I ran r2SCAN calculations in VASP for 15 crystals of the NiAs type that contain selenium, and the table gives the density and lattice parameter a that came out of them.

| crystal | density (g/cm³) | a (Å) |
|---|---|---|
| TiSe | 6.13 | 3.425 |
| NbSe | 8.01 | 3.427 |
| HfSe | 11.19 | 3.446 |
| BeSe | 4.93 | 3.514 |
| ZrSe | 7.07 | 3.528 |
| NiSe | 7.53 | 3.653 |
| ZnSe | 6.31 | 3.783 |
| MnSe | 5.63 | 3.813 |
| PdSe | 8.35 | 3.833 |
| MgSe | 4.19 | 3.841 |
| CdSe | 6.81 | 4.022 |
| InSe | 6.33 | 4.022 |
| SnSe | 5.92 | 4.135 |
| TlSe | 8.55 | 4.148 |
| PbSe | 7.95 | 4.274 |

In this table I see no clear relation between the lattice parameter a and the density. I find the largest lattice parameter a for PbSe, 4.274 Å, and the smallest for TiSe, 3.425 Å.